We start with a table of 13 crystals that contain titanium. Its columns show the mean nearest-neighbour distance and formation energy, each calculated with VASP at the HSE06 level.

\begin{tabular}{lrrr}
\hline
crystal & structure & mean nearest-neighbour distance (Å) & formation energy (eV/atom) \\
\hline
Zr2HfTiO8 & C222 & 2.00 & -3.5536 \\
Ba2HfTiO6 & Fm-3m & 2.17 & -3.4169 \\
Sr2HfTiO6 & P4/mmm & 2.13 & -3.4055 \\
SrTiO3 & R-3c & 2.10 & -3.3219 \\
Zr2TiSnO8 & C222 & 2.00 & -3.0245 \\
Zr2HfTiS4O4 & C2 & 2.09 & -2.3235 \\
Zr2HfTiS8 & C222 & 2.46 & -1.5050 \\
Hf3TiSe8 & P1 & 2.60 & -1.2530 \\
HfTiSe4 & Pc & 2.55 & -1.1740 \\
Ti4PdPt3Ge4 & P-43m & 2.56 & -0.9662 \\
TiPt & CsCl type & 2.73 & -0.8619 \\
TiTa3C4 & Pm-3m & 2.21 & -0.8521 \\
Ti4Pd3PtGe4 & P-43m & 2.56 & -0.8153 \\
\hline
\end{tabular}

As a rule, crystals with a larger mean nearest-neighbour distance also have a higher formation energy, though there are exceptions. Compare Hf3TiSe8 with TiTa3C4. Although Hf3TiSe8 has the larger mean nearest-neighbour distance of the two (2.60 Å and 2.21 Å), its formation energy of −1.2530 eV/atom is lower than the −0.8521 eV/atom of TiTa3C4. We see this again for Ba2HfTiO6 and Zr2TiSnO8. Here Ba2HfTiO6 has the larger mean nearest-neighbour distance, 2.17 Å compared with 2.00 Å for Zr2TiSnO8. Even so, its formation energy is lower, at −3.4169 eV/atom as opposed to −3.0245 eV/atom. The mean formation energy is −3.1743 eV/atom for the 6 crystals that contain oxygen, and −1.0611 eV/atom for those that do not. The highest formation energy in this table is that of Ti4Pd3PtGe4, −0.8153 eV/atom, while the lowest is that of Zr2HfTiO8, −3.5536 eV/atom.